## Mean nearest-neighbour distance and surface energy of films with (110) faces

Calculations with EAM in LAMMPS give the mean nearest-neighbour distance and surface energy of the 16 films with (110) faces listed here.

```
crystal        crystal structure    film  mean nearest-neighbour distance (Å)  surface energy (J/m²)
Al(110)                      fcc   4.3 Å                               2.8638                  1.055
Ta8Au(110)                I4/mmm   6.8 Å                               2.8270                  2.135
Ta(110)                      bcc  16.4 Å                               2.8171                  1.966
TaW(110)               CsCl type  11.5 Å                               2.7676                  2.209
AuPd(110)              CsCl type  13.7 Å                               2.7080                  1.237
W(110)                       bcc  11.2 Å                               2.6842                  2.306
Ru(110)                      fcc   9.4 Å                               2.6795                  2.902
Pd(110)                      fcc  12.3 Å                               2.6696                  1.478
AlCu(110)                 P4/mmm  15.8 Å                               2.5820                  1.431
FeNi2(110)                I4/mmm   8.9 Å                               2.4905                  1.764
FeCo4(110)                I4/mmm   7.1 Å                               2.4890                  1.997
CoNi2Cu2(110)             I4/mmm   5.2 Å                               2.4851                  1.762
CoNiPd(110)                 I4mm   3.7 Å                               2.4802                  1.818
AlNi(110)              CsCl type  12.1 Å                               2.4425                  1.887
Fe2CoNi(110)              P4/mmm   8.1 Å                               2.4357                  1.664
FeNi(110)                 P4/mmm   8.8 Å                               2.4294                  1.903
```

Among these crystals, the surface energy is highest for Ru(110) and lowest for Al(110), at 2.902 J/m² and 1.055 J/m² respectively. In this table, the surface energy and the mean nearest-neighbour distance show no clear relation to each other.